Here we look at 13 crystals of two elements. Their minimum direct gaps were calculated with HSE03, using VASP, and are collected in the table. These calculations start from structures that had already been relaxed with PBEsol. No calculation is needed for the mean atomic mass, which is determined by the formula alone.

| crystal | mean atomic mass (u) | minimum direct gap (eV) |
|---|---|---|
| InAs (zinc blende) | 95 | 0.3 |
| AlN (wurtzite) | 20 | 5.3 |
| CuI (zinc blende) | 95 | 2.5 |
| BeO (wurtzite) | 13 | 9.2 |
| Si5Ge (P3m1) | 36 | 2.0 |
| NaH (rock salt) | 12 | 5.6 |
| HfO2 (rutile) | 70 | 5.3 |
| SiGe (Imm2) | 50 | 0.8 |
| SrTe (rock salt) | 108 | 3.0 |
| NiF2 (rutile) | 32 | 5.6 |
| TiO2 (P4_2/nmc) | 27 | 3.8 |
| GeO2 (P3_221) | 35 | 5.1 |
| GaSb (wurtzite) | 96 | 0.6 |

- Of the crystals in the table, BeO has the largest minimum direct gap, 9.2 eV, and InAs the smallest, 0.3 eV.
- Crystals with a higher mean atomic mass mostly have a smaller minimum direct gap.
- A case that runs against it is SrTe, whose mean atomic mass of 108 u exceeds the 50 u of SiGe, while its minimum direct gap of 3.0 eV is larger than the value for SiGe, 0.8 eV.
- Of the crystals in the table, 4 contain oxygen. Their mean minimum direct gap is 5.8 eV, compared with 2.9 eV for all the others.